**Crystals of space group P4/mmm that contain platinum: transverse speed of sound, Young's modulus and longitudinal speed of sound**

For 14 crystals of space group P4/mmm that contain platinum, we compute the transverse speed of sound, Young's modulus and longitudinal speed of sound with EAM, using LAMMPS, and collect the results in the table below. Unlike the other columns, the mean atomic mass is not a calculated result but follows from the formula.

| crystal | transverse speed of sound (km/s) | mean atomic mass (u) | Young's modulus (GPa) | longitudinal speed of sound (km/s) |
|---|---|---|---|---|
| TiAgPt2 | 1.757 | 136 | 123.3 | 4.102 |
| CuPt | 1.760 | 129 | 143.2 | 3.958 |
| Fe2NiPt | 1.800 | 91 | 116.2 | 4.211 |
| AgPt | 1.801 | 151 | 146.3 | 4.003 |
| FePt | 1.895 | 125 | 160.2 | 4.240 |
| Fe4CoPt5 | 1.911 | 126 | 163.2 | 4.270 |
| CoPt | 2.019 | 127 | 182.9 | 4.457 |
| Fe2PdPt | 2.049 | 103 | 151.8 | 4.504 |
| FeCo6Pt | 2.148 | 76 | 137.4 | 4.714 |
| Fe3Pd2Pt | 2.161 | 96 | 153.8 | 4.634 |
| Co2PdPt | 2.223 | 105 | 179.8 | 4.722 |
| Co6NiPt | 2.322 | 76 | 160.5 | 4.861 |
| AlNi6Pt | 2.396 | 72 | 156.1 | 4.841 |
| Co2Ni9Pt | 2.698 | 70 | 201.9 | 5.271 |

The transverse speed of sound ranges from 1.757 km/s for TiAgPt2 up to 2.698 km/s for Co2Ni9Pt. As a rule, the table shows a higher longitudinal speed of sound for crystals whose transverse speed of sound is higher. Compared with TiAgPt2, CuPt goes against the trend. It has a higher transverse speed of sound, 1.760 km/s instead of 1.757 km/s, and still its longitudinal speed of sound of 3.958 km/s is lower than the 4.102 km/s of TiAgPt2. Taking the 4 crystals that contain nickel as one group, we obtain a mean transverse speed of sound of 2.304 km/s. The other crystals give 1.972 km/s.